Calculated gap between filled and empty levels, change in volume per atom and distance to the site's neighbours of selenium-doped crystals

In this example we computed the gap between filled and empty levels, change in volume per atom and distance to the site's neighbours of 14 selenium-doped crystals. Every calculation used PBEsol and was run in the unnamed plane-wave code.

```
crystal      crystal structure                      defect  gap between filled and empty levels (eV)  change in volume (%)  mean distance to neighbours (Å)
Y2O3                     P-3m1  Se-doped, cell of 45 atoms                                       3.4                  3.53                             2.73
CdAs2                   I4_122  Se-doped, cell of 24 atoms                                       0.0                  0.85                             2.66
Ge                    P4_32_12  Se-doped, cell of 48 atoms                                       0.0                  0.63                             2.63
CaSnO3                     R-3  Se-doped, cell of 40 atoms                                       2.2                  3.40                             2.59
InN                zinc blende  Se-doped, cell of 32 atoms                                       0.0                  4.30                             2.58
SnS2                     Fd-3m  Se-doped, cell of 24 atoms                                       0.8                 -1.49                             2.52
Ag2HgGeTe3S                 Cm  Se-doped, cell of 32 atoms                                       0.0                  0.94                             2.51
Ti4Bi2O11                 C2/m  Se-doped, cell of 34 atoms                                       2.0                  6.29                             2.46
ZnS                     P6_3mc  Se-doped, cell of 48 atoms                                       2.0                  0.64                             2.41
Cu4SnP10                   R3m  Se-doped, cell of 30 atoms                                       0.0                  0.21                             2.40
Zn2PN3                  Cmc2_1  Se-doped, cell of 36 atoms                                       0.0                  4.66                             2.31
NbAlO4                    C2/m  Se-doped, cell of 48 atoms                                       2.4                  2.94                             2.28
CdAg2SiS4               Pmn2_1  Se-doped, cell of 32 atoms                                       0.9                  0.91                             2.27
ZnO                   wurtzite  Se-doped, cell of 36 atoms                                       0.4                  2.45                             2.25
```

Sorting the crystals by distance to the site's neighbours did not put the change in volume per atom in any clear order.